### Calculated shear modulus, elastic constant C13 and transverse speed of sound for crystals of space group P-4m2

This brief covers 10 crystals of space group P-4m2. Their shear modulus, elastic constant C13 and transverse speed of sound were calculated with PET-OMAD-S, run in UPET 0.3.1.

| crystal | shear modulus (GPa) | C13 (GPa) | transverse speed of sound (km/s) |
|---|---|---|---|
| NbAl2W5 | 115.98 | 124.31 | 2.848 |
| SnPbC2 | 65.07 | 84.52 | 2.762 |
| AlGa3P4 | 44.02 | 59.51 | 3.449 |
| Ga3InP4 | 38.36 | 57.11 | 2.969 |
| AlIn3P4 | 33.00 | 55.59 | 2.778 |
| GaAlSb2 | 27.86 | 35.44 | 2.385 |
| AlIn3As4 | 25.89 | 44.29 | 2.232 |
| ZnCd2HgSe4 | 17.14 | 47.28 | 1.655 |
| Cd4Te3Se | 13.69 | 37.09 | 1.537 |
| Hg2TeSe | 12.46 | 39.87 | 1.252 |

Of all the entries, NbAl2W5 has the highest shear modulus, at 115.98 GPa. The lowest shear modulus, 12.46 GPa, is found for Hg2TeSe. Where the shear modulus is higher, the transverse speed of sound is mostly higher too.

For NbAl2W5 and AlGa3P4 the order is different: NbAl2W5 has the higher shear modulus (115.98 GPa versus 44.02 GPa), while its transverse speed of sound (2.848 km/s) is lower than that of AlGa3P4 (3.449 km/s). Crystals that contain selenium (3 in the table) average 14.43 GPa in shear modulus, and the rest 50.03 GPa.